## Volume per atom and maximum atomic spin moment computed for a set of crystals that contain zirconium

We calculated volume per atom and maximum atomic spin moment for 7 crystals that contain zirconium. All values come from PBE calculations carried out in the unnamed code.

```
crystal     structure  volume per atom (Å³)  max. spin moment of an atom (μB)
YZr2V            P3m1                23.121                               1.3
ScZr2V           Pmm2                21.175                               1.4
ZrCo2WO8         Amm2                14.080                               2.6
BaSrZrMnO6       Pmmm                13.183                               2.4
SrZrTi2O6         R32                11.939                               0.5
Sc2ZrCoO6       Fm-3m                11.457                               0.2
ZrCrSiN3         P3m1                 9.642                               2.0
```

Of all the entries, ZrCo2WO8 reaches the largest maximum atomic spin moment and Sc2ZrCoO6 the smallest, with 2.6 μB and 0.2 μB respectively. In this table, maximum atomic spin moment and volume per atom show no clear relation to each other.